Below are the surface energy, band gap and mean nearest-neighbour distance of 18 films that contain fluorine. All values come from calculations with PBEsol in Quantum ESPRESSO.

| crystal | crystal structure | film | surface energy (J/m²) | band gap (eV) | mean nearest-neighbour distance (Å) |
|---|---|---|---|---|---|
| MgFeF4(100) | Cmmm | 10.0 Å | 0.6 | 0.000 | 1.98 |
| FeF2(001) | rutile | 4.2 Å | 0.6 | 0.000 | 1.92 |
| Ag2F(11-20) | CdI2 type | 7.4 Å | 0.8 | 0.000 | 2.42 |
| CrF2(001) | P2_1/c | 4.7 Å | 0.8 | 0.000 | 1.96 |
| Li2CrF6(100) | P4_2/mnm | 6.9 Å | 0.9 | 0.000 | 1.79 |
| InCuF4(100) | C2/m | 6.9 Å | 0.7 | 0.000 | 2.01 |
| RhF3(11-20) | R-3c | 7.3 Å | 1.2 | 0.000 | 1.94 |
| PdF2(001) | rutile | 8.7 Å | 0.6 | 0.000 | 2.02 |
| AlFeF5(100) | Immm | 3.6 Å | 0.5 | 0.388 | 1.79 |
| Cs2IF(100) | P4/mbm | 4.4 Å | 0.1 | 2.624 | 3.00 |
| CsF(110) | rock salt | 6.3 Å | 0.3 | 4.103 | 2.89 |
| BaIF(100) | P4/nmm | 4.6 Å | 0.2 | 4.147 | 2.84 |
| PbF2(010) | Pnma | 5.8 Å | 0.4 | 4.361 | 2.37 |
| KF(001) | rock salt | 21.2 Å | 0.2 | 5.318 | 2.64 |
| Ba2CaF6(11-20) | P-3m1 | 6.3 Å | 0.4 | 5.438 | 2.42 |
| BaCa2F6(10-10) | P-3m1 | 14.0 Å | 0.5 | 5.640 | 2.31 |
| NaMgF3(001) | Pnma | 5.3 Å | 0.6 | 5.654 | 2.00 |
| K2GeF6(10-10) | P-3m1 | 19.5 Å | 0.2 | 5.969 | 2.03 |

A mean band gap of 5.075 eV is found for the 3 crystals that contain barium, against 1.894 eV for the remaining ones. As a tendency, a larger band gap goes with a lower surface energy. A few crystals may depart from it. Compare NaMgF3(001) with Cs2IF(100): the band gap is larger for NaMgF3(001) (5.654 eV) than for Cs2IF(100) (2.624 eV), while the surface energy of NaMgF3(001) (0.6 J/m²) is higher than that of Cs2IF(100) (0.1 J/m²). This is an exception to the tendency. Likewise, the tendency does not hold for BaCa2F6(10-10) and BaIF(100). BaCa2F6(10-10) has the larger band gap of the two (5.640 eV, while BaIF(100) has 4.147 eV), and yet its surface energy (0.5 J/m²) is higher than that of BaIF(100) (0.2 J/m²).